This table covers 13 crystals of space group C2/m. Listed are maximum atomic spin moments, calculated at the PBEsol level with GPAW. Mean atomic mass comes directly from the chemical formula, not from the calculations.

| crystal | max. spin moment of an atom (μB) | mean atomic mass (u) |
|---|---|---|
| CoPd5 | 2.13 | 98.51 |
| MnSbSe2I | 4.15 | 92.31 |
| Co3Ni | 1.66 | 58.87 |
| Cs2CrFeCl6 | 3.16 | 58.64 |
| MnFe6 | 2.14 | 55.72 |
| FeAgPd2O4 | 1.71 | 55.07 |
| CaHfMn4Si4 | 1.79 | 55.07 |
| Hf2TiVO8 | 0.95 | 48.65 |
| AlInCu2Sn2O8 | 0.21 | 45.31 |
| NaFeO2 | 3.60 | 27.71 |
| NaCrO2 | 2.57 | 26.75 |
| FeNiB8 | 0.47 | 20.10 |
| CoH4Cl2O2 | 2.48 | 18.43 |

- Knowing maximum atomic spin moment gives no clear indication of mean atomic mass for these crystals.
- CoPd5 (maximum atomic spin moment 2.13 μB, mean atomic mass 98.51 u) and MnFe6 (maximum atomic spin moment 2.14 μB, mean atomic mass 55.72 u) match closely in maximum atomic spin moment but not in mean atomic mass.
- MnSbSe2I has the largest maximum atomic spin moment, 4.15 μB, and AlInCu2Sn2O8 the smallest, 0.21 μB.